Computed density of states near the Fermi level and work function, films that contain silicon

The table gives density of states near the Fermi level and work function for 21 films that contain silicon, calculated with WC in SIESTA 5.4.2. The structures used here were relaxed in advance at the PBEsol level.

\begin{tabular}{lrrrr}
\hline
crystal & crystal structure & film & DOS within 0.2 eV of the Fermi level (states/eV per atom) & work function (eV) \\
\hline
Pd2SiGe(100) & Pmn2\_1 & 5.2 Å & 0.36 & 4.5 \\
TiSi(010) & Cmmm & 4.1 Å & 0.51 & 3.4 \\
HfTa2Si6(001) & C222 & 19.9 Å & 0.39 & 4.1 \\
YAlSi(110) & Cmcm & 11.1 Å & 0.46 & 3.7 \\
ZrCo2Si2(100) & I4/mmm & 7.4 Å & 1.01 & 4.3 \\
CoNiSi4(11-20) & R-3m & 9.4 Å & 0.39 & 4.9 \\
TiPdSi2(010) & Pmc2\_1 & 9.5 Å & 0.56 & 4.6 \\
Fe3Si(110) & Fm-3m & 7.8 Å & 0.86 & 4.7 \\
TiSi2(100) & Fddd & 3.6 Å & 0.63 & 3.7 \\
NiPtSi2(110) & P4mm & 4.6 Å & 0.24 & 4.9 \\
YSi2(11-20) & P6/mmm & 10.2 Å & 0.37 & 3.7 \\
Pt2SiGe(010) & Pmc2\_1 & 6.0 Å & 0.56 & 4.8 \\
WSiC2(11-20) & R3m & 7.7 Å & 0.40 & 4.6 \\
Ti7Ru14Si5Sn2(110) & – & 15 Å, Sn at the surface & 0.40 & 4.1 \\
PdSi(100) & Pnma & 8.3 Å & 0.37 & 4.8 \\
WMoSi4(110) & Cmme & 3.9 Å & 0.52 & 4.9 \\
Si3C(11-20) & R3m & 10.0 Å & 0.30 & 4.6 \\
NiSi(100) & Pnma & 5.1 Å & 0.74 & 4.8 \\
Nb3Al4W3Si8(001) & – & 12 Å, Al at the surface & 0.49 & 3.1 \\
CoCuSi2(010) & Pmc2\_1 & 5.7 Å & 0.63 & 3.9 \\
TiVSi4(110) & F222 & 4.0 Å & 0.67 & 3.8 \\
\hline
\end{tabular}

There is no clear relation between the density of states near the Fermi level and the work function in this table. TiSi(010) and WMoSi4(110) have nearly the same density of states near the Fermi level (0.51 states/eV per atom and 0.52 states/eV per atom) but clearly different work function: 3.4 eV against 4.9 eV. The 3 crystals that contain cobalt have a mean density of states near the Fermi level of 0.68 states/eV per atom. The others average 0.49 states/eV per atom. At the top of the range in density of states near the Fermi level stands ZrCo2Si2(100), with 1.01 states/eV per atom. At the bottom stands NiPtSi2(110), with 0.24 states/eV per atom.